### Crystals of space group Pnnm: calculated lattice parameter b, lattice parameter c, bulk modulus and band gap

The following table contains calculated lattice parameter b, lattice parameter c, bulk modulus and band gap for 8 crystals of space group Pnnm. All calculations used PBE and were run in CP2K 2026.2.

\begin{tabular}{lrrrr}
\hline
crystal & b (Å) & c (Å) & bulk modulus (GPa) & band gap (eV) \\
\hline
IrTe2 & 6.556 & 4.1352 & 103 & 0.00 \\
FeSe2 & 5.811 & 3.6152 & 118 & 0.37 \\
PtAs2 & 6.089 & 3.9111 & 128 & 0.00 \\
RuSe2 & 6.040 & 3.7975 & 129 & 0.61 \\
OsAs2 & 6.266 & 3.0553 & 165 & 0.54 \\
FeP2 & 5.653 & 2.7349 & 178 & 0.43 \\
RuP2 & 5.927 & 2.9139 & 186 & 0.52 \\
OsP2 & 5.925 & 2.9495 & 211 & 0.76 \\
\hline
\end{tabular}

On the whole, the bulk modulus tends to be lower where the lattice parameter c is larger. OsP2 and FeP2 provide a counterexample. The lattice parameter c of OsP2 is larger (2.9495 Å against 2.7349 Å), but the bulk modulus of OsP2 is higher (211 GPa against 178 GPa). The values of bulk modulus span the interval between 103 GPa, for IrTe2, and 211 GPa, for OsP2. Calculations at the PBE level generally underestimate band gaps relative to experiment.